## Crystals of space group P3m1: density and volume per atom

This table holds calculated density and volume per atom for 14 crystals of space group P3m1. The method is optB88-vdW, the program CP2K. Mean atomic masses are taken from the formulas, not from the calculations.

```
crystal	density (g/cm³)	mean atomic mass (u)	volume per atom (Å³)
Ga5BP2N4	4.954	39.8	13.3
Sc6TeSe5	4.639	66.0	23.6
WMoTeS3	6.895	83.9	20.2
Zr4Ge3Sn	6.441	87.7	22.6
GeTeSe	5.934	93.1	26.0
Pb3I5Br	5.668	148.4	43.5
TaMoTe2Se2	7.665	115.0	24.9
NbRe3Se3S5	7.314	87.4	19.8
Hf2MoSnS8	5.306	69.0	21.6
BaHfS3	5.356	82.4	25.5
Au2BrCl	8.230	127.3	25.7
Mo2TeSe3	6.767	92.7	22.8
AlGaAsN	4.475	46.4	17.2
Al3Ga2InSb6	4.697	88.8	31.4
```

The volume per atom is largest for Pb3I5Br and smallest for Ga5BP2N4, at 43.5 Å³ and 13.3 Å³. Volume per atom and mean atomic mass tend to rise together, with a larger volume per atom mostly paired with a higher mean atomic mass. Exceptions exist. For Sc6TeSe5, the volume per atom is 23.6 Å³ and the mean atomic mass 66.0 u, for NbRe3Se3S5 they are 19.8 Å³ and 87.4 u, so the volume per atom of Sc6TeSe5 is larger while its mean atomic mass is lower. Similar volume per atom does not mean similar mean atomic mass: BaHfS3 and Au2BrCl have 25.5 Å³ and 25.7 Å³, but 82.4 u and 127.3 u.